## Density, volume per atom, band gap and effective electron mass of crystals that contain aluminium

Below you'll find 7 crystals that contain aluminium with their density, volume per atom, band gap and effective electron mass. These are calculated values. The method was r2SCAN, run in VASP.

| crystal | structure | density (g/cm³) | volume per atom (Å³) | band gap (eV) | electron mass (mₑ) |
|---|---|---|---|---|---|
| YAl3N4 | P-43m | 3.85 | 12.16 | 2.97 | 0.269 |
| TaVAl2O8 | P2 | 5.95 | 9.62 | 1.98 | 3.231 |
| TaNb3Al4O16 | Immm | 5.53 | 10.31 | 1.93 | 0.945 |
| AlB4P4N | R3m | 2.99 | 11.58 | 1.38 | 0.362 |
| YSc2AlN4 | I-4m2 | 4.65 | 11.70 | 0.83 | 0.291 |
| Al3GaSb2As2 | P3m1 | 4.34 | 26.04 | 0.36 | 0.110 |
| Al2Ga2PN3 | Pm | 4.27 | 12.94 | 0.33 | 0.217 |

TaVAl2O8 comes out with the largest effective electron mass, 3.231 mₑ. At the other end is Al3GaSb2As2, with 0.110 mₑ. The order by volume per atom is the exact reverse of the order by effective electron mass. The mean effective electron mass is 0.285 mₑ for the 4 crystals that contain nitrogen. It is 1.429 mₑ for all others.